**Calculated band gaps of crystals with the zinc-blende structure**

Below are 15 crystals with the zinc-blende structure with their band gaps. The values come from calculations with PBE, run in Elk 10.4.9. All structures had been relaxed with LDA first. That is a different method from the one used here. The mean atomic mass is not a calculated result. It follows from the formula.

```json
[
  {"crystal": "GeSn", "mean atomic mass (u)": 95.7, "band gap (eV)": 0.000},
  {"crystal": "WC", "mean atomic mass (u)": 97.9, "band gap (eV)": 0.000},
  {"crystal": "NbN", "mean atomic mass (u)": 53.5, "band gap (eV)": 0.000},
  {"crystal": "GePb", "mean atomic mass (u)": 139.9, "band gap (eV)": 0.000},
  {"crystal": "HfC", "mean atomic mass (u)": 95.3, "band gap (eV)": 0.236},
  {"crystal": "TiC", "mean atomic mass (u)": 29.9, "band gap (eV)": 0.384},
  {"crystal": "SiGe", "mean atomic mass (u)": 50.4, "band gap (eV)": 0.525},
  {"crystal": "InP", "mean atomic mass (u)": 72.9, "band gap (eV)": 0.789},
  {"crystal": "SnC", "mean atomic mass (u)": 65.4, "band gap (eV)": 0.911},
  {"crystal": "BP", "mean atomic mass (u)": 20.9, "band gap (eV)": 1.207},
  {"crystal": "SiC", "mean atomic mass (u)": 20.0, "band gap (eV)": 1.348},
  {"crystal": "GaP", "mean atomic mass (u)": 50.3, "band gap (eV)": 1.544},
  {"crystal": "AlP", "mean atomic mass (u)": 29.0, "band gap (eV)": 1.562},
  {"crystal": "MgTe", "mean atomic mass (u)": 76.0, "band gap (eV)": 2.582},
  {"crystal": "MgO", "mean atomic mass (u)": 20.2, "band gap (eV)": 3.809}
]
```

Crystals with a larger band gap mostly have a lower mean atomic mass. MgTe is an exception. Its band gap is larger than that of TiC (2.582 eV against 0.384 eV). But its mean atomic mass is higher: 76.0 u against 29.9 u.

Split the table into the 3 crystals that contain germanium and the rest. The mean band gap is 0.175 eV for the first group and 1.198 eV for the second. Consider BP 1.207 eV, AlP 1.562 eV, GaP 1.544 eV, InP 0.789 eV. One element goes down a group from each crystal to the next. The band gap does not change in one direction.